Below are the band gap, electron affinity and surface energy relative to the bulk and H2 of 8 films that contain silicon. All values were calculated with PBEsol, using VASP.

| crystal | crystal structure | film | band gap (eV) | electron affinity (eV) | surface energy against bulk and H2 (J/m²) |
|---|---|---|---|---|---|
| SiC(10-10) | wurtzite | 8.0 Å, H-capped | 2.8 | 2.16 | 0.008 |
| Si3Sn(11-20) | P3m1 | 6.0 Å, H-capped | 2.0 | 3.11 | 0.152 |
| Si5Sn(010) | Imm2 | 17.8 Å, H-capped | 0.4 | 3.85 | 0.187 |
| Si2Ge3Sn(11-20) | P3m1 | 4.0 Å, H-capped | 2.0 | 3.00 | 0.227 |
| SiGe(110) | zinc blende | 7.9 Å, H-capped | 1.1 | 3.39 | 0.243 |
| SiSn(010) | Cm | 4.2 Å, H-capped | 1.8 | 3.17 | 0.264 |
| SiGe3(100) | P-4m2 | 13.9 Å, H-capped | 0.8 | 3.57 | 0.292 |
| Si7Sn(010) | Cmm2 | 9.5 Å, H-capped | 0.5 | 3.89 | 0.376 |

In the table, Si7Sn(010) has the largest electron affinity, at 3.89 eV, and SiC(10-10) has the smallest electron affinity, at 2.16 eV. A larger electron affinity generally goes with a smaller band gap. Si7Sn(010) and Si5Sn(010) run against this tendency. Si7Sn(010) has the larger electron affinity, 3.89 eV against 3.85 eV, but its band gap, 0.5 eV, is larger than the 0.4 eV of Si5Sn(010).